Here we collect 13 crystals of four elements together with their density, formation energy and mean nearest-neighbour distance. Every value was calculated with SevenNet-l3i5, using SevenNet.

```
crystal             density (g/cm³)  formation energy (eV/atom)  mean nearest-neighbour distance (Å)
Ge2BiSbTe5 (P1)               6.180                     −0.1123                               2.8502
Zn4Si3GeAs8 (C2)              4.634                     −0.1585                               2.3981
Ga2In2SbP3 (R3m)              4.708                     −0.2381                               2.4658
AlGaInAs3 (Cm)                4.715                     −0.3619                               2.5157
AlGa4AsP4 (R3m)               3.932                     −0.4486                               2.3869
Al7Co4NiPt2 (Pm)              8.238                     −0.7451                               2.4719
HfCoNiSi2 (Cccm)              8.648                     −0.7779                               2.3652
Zr5HfTi4Si6 (Amm2)            5.881                     −0.8546                               2.7085
GdNiRuSi2 (I-4m2)             7.683                     −0.8662                               2.5106
GdGa2InO6 (Cm)                6.482                     −2.0754                               1.9719
NaLi3B4O8 (P1)                2.044                     −2.3402                               1.5300
LuTiB2O6 (R-3)                5.410                     −2.8677                               1.5441
Ba2ZrHfO6 (Fm-3m)             7.028                     −3.3081                               2.2801
```

The mean nearest-neighbour distance is largest for Ge2BiSbTe5, at 2.8502 Å, and smallest for NaLi3B4O8, at 1.5300 Å. As a rule of thumb, a higher formation energy goes with a larger mean nearest-neighbour distance in this table, with some exceptions. Zn4Si3GeAs8 and Zr5HfTi4Si6 go against the tendency. Although the formation energy of Zn4Si3GeAs8 is higher (−0.1585 eV/atom versus −0.8546 eV/atom), its mean nearest-neighbour distance is smaller than that of Zr5HfTi4Si6 (2.3981 Å versus 2.7085 Å).

Some of these crystals exist only on paper, and calculations like these do not show which of them can be made.